### Crystals of space group Cmc2_1 that contain nitrogen: calculated formation energy and band gap

This table gives the formation energy and band gap of 7 crystals of space group Cmc2_1 that contain nitrogen, as obtained from PBEsol calculations carried out in VASP.

| crystal | formation energy (eV/atom) | band gap (eV) |
|---|---|---|
| In3P2N | -0.0969 | 0.271 |
| In2BN3 | -0.2701 | 0.956 |
| Al3P2N | -0.7928 | 1.813 |
| Ti2SN2 | -1.3005 | 1.345 |
| Ga3AsN2 | -0.3629 | 1.294 |
| YGa2N3 | -0.9300 | 2.434 |
| Ga3P2N | -0.3867 | 1.521 |

Looking down the table, one sees that the band gap mostly runs opposite to the formation energy: crystals with a higher formation energy usually have a smaller band gap. The trend does not hold for Al3P2N and Ti2SN2. Although Al3P2N has the higher formation energy of the two (-0.7928 eV/atom against -1.3005 eV/atom), its band gap is larger than that of Ti2SN2 (1.813 eV against 1.345 eV).